The following 14 crystals that contain lithium are shown with minimum direct gaps. The calculations used LAK and were run in VASP 6.6.1. The crystal structures used here were relaxed beforehand with r2SCAN. The mean atomic mass comes from the chemical formula, not from the calculations.

```json
[
  {"crystal": "Li2CN2", "structure": "I4/mmm", "minimum direct gap (eV)": 3.8, "mean atomic mass (u)": 10.8},
  {"crystal": "Li2S", "structure": "P6_3/mmc", "minimum direct gap (eV)": 4.7, "mean atomic mass (u)": 15.3},
  {"crystal": "LiCl", "structure": "rock salt", "minimum direct gap (eV)": 7.7, "mean atomic mass (u)": 21.2},
  {"crystal": "Li2MoGeO6", "structure": "R-3", "minimum direct gap (eV)": 3.0, "mean atomic mass (u)": 27.8},
  {"crystal": "Li2NbSbO6", "structure": "P4/m", "minimum direct gap (eV)": 3.3, "mean atomic mass (u)": 32.5},
  {"crystal": "CaLi2Ta2O7", "structure": "I4/mmm", "minimum direct gap (eV)": 3.4, "mean atomic mass (u)": 44.0},
  {"crystal": "Li2BiSbO6", "structure": "P4/m", "minimum direct gap (eV)": 1.3, "mean atomic mass (u)": 44.1},
  {"crystal": "CsLiCl2", "structure": "P4/nmm", "minimum direct gap (eV)": 6.0, "mean atomic mass (u)": 52.7},
  {"crystal": "LiAlPb2O6", "structure": "P-31m", "minimum direct gap (eV)": 0.4, "mean atomic mass (u)": 54.4},
  {"crystal": "KLiSn4Cl10", "structure": "I422", "minimum direct gap (eV)": 3.5, "mean atomic mass (u)": 54.7},
  {"crystal": "LiScPb2O6", "structure": "P-31m", "minimum direct gap (eV)": 2.1, "mean atomic mass (u)": 56.2},
  {"crystal": "LiInPb2O6", "structure": "P-31m", "minimum direct gap (eV)": 0.4, "mean atomic mass (u)": 63.2},
  {"crystal": "LiInGe", "structure": "half-Heusler", "minimum direct gap (eV)": 0.3, "mean atomic mass (u)": 64.8},
  {"crystal": "NaLiTa2Se6", "structure": "Amm2", "minimum direct gap (eV)": 1.6, "mean atomic mass (u)": 86.6}
]
```

The mean atomic mass and the minimum direct gap tend to run opposite. A higher mean atomic mass usually comes with a smaller minimum direct gap. CsLiCl2 and Li2MoGeO6 go against this. The mean atomic mass of CsLiCl2 is higher, 52.7 u against 27.8 u. Yet its minimum direct gap is larger, 6.0 eV against 3.0 eV. Crystals that contain chlorine, 3 of them, have a mean minimum direct gap of 5.7 eV. The remaining ones have a mean of 2.2 eV. The mean atomic mass of LiAlPb2O6 (54.4 u) is close to that of KLiSn4Cl10 (54.7 u). The minimum direct gap, though, is 0.4 eV for LiAlPb2O6 and 3.5 eV for KLiSn4Cl10.

Calculations of this kind do not show whether all of these crystals can be made. Some exist only on paper.